The mean nearest-neighbour distance and density shown for these 16 crystals of four elements come from PBEsol calculations run in VASP 6.6.1.

```
crystal             mean nearest-neighbour distance (Å)  density (g/cm³)
Pb4TeSeS2 (P2/m)                                   3.01              8.1
SrPb3Se2S2 (R-3m)                                  3.01              7.0
InSbTe2S (R3m)                                     2.85              6.4
PdPtRuSi3 (P4mm)                                   2.57             10.0
NiPd2PtSi4 (P4mm)                                  2.40              8.9
Ni2IrSi2Ge (Pm)                                    2.37              9.6
Ce2SnPbO6 (R3)                                     2.24              7.2
TaRuSn2O6 (Fm-3m)                                  2.14              8.2
CsKNb2O6 (R3m)                                     2.07              5.5
MgZnCd2O4 (Cmc2_1)                                 2.02              5.6
MgZnCdO3 (Cmc2_1)                                  2.01              5.3
HfGeSn2O8 (Immm)                                   1.97              7.4
Al2GaInN4 (R3m)                                    1.93              5.1
ScAl2GaO6 (P-3m1)                                  1.90              4.4
ZrTi2GeO8 (Pm)                                     1.84              3.1
AlGa2BN4 (R3m)                                     1.78              5.0
```

The density hardly separates Pb4TeSeS2 from TaRuSn2O6 (8.1 g/cm³ against 8.2 g/cm³), while the mean nearest-neighbour distance does (3.01 Å against 2.14 Å). In most cases, a crystal with a higher density also has a larger mean nearest-neighbour distance. One exception is TaRuSn2O6. It has a higher density than InSbTe2S, 8.2 g/cm³ against 6.4 g/cm³, but a smaller mean nearest-neighbour distance, 2.14 Å against 2.85 Å. The tendency also fails for Ni2IrSi2Ge compared with SrPb3Se2S2. Although Ni2IrSi2Ge has a higher density, 9.6 g/cm³ against 7.0 g/cm³, its mean nearest-neighbour distance is smaller: 2.37 Å against 3.01 Å. The calculations do not establish that each of these crystals can be made, and some exist only on paper.